Table of gap between filled and empty levels and change in volume per atom for molybdenum-doped crystals

We calculated the gap between filled and empty levels and change in volume per atom of 9 molybdenum-doped crystals with PBE+D3(BJ), using VASP 6.6.1, and list them in the following table.

| crystal | crystal structure | defect | gap between filled and empty levels (eV) | change in volume (%) |
|---|---|---|---|---|
| W4TeS7 | P3m1 | Mo-doped, cell of 36 atoms | 0.39 | -0.02 |
| W4Se7S | P3m1 | Mo-doped, cell of 36 atoms | 0.74 | -0.03 |
| WTeSe | P-6m2 | Mo-doped, cell of 24 atoms | 0.74 | -0.04 |
| W4Se5S3 | P3m1 | Mo-doped, cell of 36 atoms | 0.72 | -0.05 |
| WS2 | P6_3/mmc | Mo-doped, +2.4% biaxial strain in the (0001) plane, cell of 24 atoms | 0.71 | -0.06 |
| WSeS | P-6m2 | Mo-doped, cell of 24 atoms | 0.77 | -0.08 |
| W3SeS5 | Cm | Mo-doped, cell of 27 atoms | 0.90 | -0.10 |
| BiSbTe2 | P3m1 | Mo-doped, cell of 36 atoms | 0.00 | -2.00 |
| VAsO5 | Pmn2_1 | Mo-doped, cell of 28 atoms | 0.34 | -2.42 |

The values of gap between filled and empty levels scatter without a clear dependence on change in volume per atom.